### Numerical experiment: band gaps of crystals that contain gallium

LDA calculations in Quantum ESPRESSO 7.5 supplied the band gaps of the 12 crystals that contain gallium in the following table. No relaxation was performed at this stage. The structures had already been relaxed with PBE+D3(BJ). Unlike the other quantities, the mean atomic mass requires no calculation beyond the formula.

| crystal | structure | mean atomic mass (u) | band gap (eV) |
|---|---|---|---|
| GaCuBr4 | P2/m | 75.48 | 0.2 |
| Ga2TeSe2 | R-3m | 85.00 | 0.0 |
| Ga6In2TeSe7 | P3m1 | 83.02 | 0.2 |
| Ga8Se7S | P3m1 | 71.42 | 0.6 |
| GaGeTe | R-3m | 89.98 | 0.0 |
| GaS | P6_3/mmc | 50.89 | 1.3 |
| GaAuO2 | P4mm | 74.67 | 0.0 |
| Ga4Se3S | R3m | 68.48 | 0.7 |
| GaSbTeSe2 | R3m | 95.41 | 0.0 |
| AlGaIn4Se3S3 | Cm | 74.09 | 1.2 |
| Ga2SeS | P-3m1 | 62.62 | 1.0 |
| GaIn2Se2S | Cm | 81.56 | 0.4 |

The mean atomic mass and the band gap broadly run against each other: crystals whose mean atomic mass is higher mostly have a smaller band gap. Ga6In2TeSe7 and GaAuO2 do not fit the pattern. With 83.02 u, Ga6In2TeSe7 has a higher mean atomic mass than GaAuO2 with 74.67 u, yet the band gap of Ga6In2TeSe7 (0.2 eV) is larger than that of GaAuO2 (0.0 eV). Averaged over the 6 crystals that contain sulfur, the band gap is 0.9 eV, against 0.1 eV for the others. The mean atomic mass hardly separates GaCuBr4 (75.48 u) from AlGaIn4Se3S3 (74.09 u), yet the band gap does, at 0.2 eV and 1.2 eV.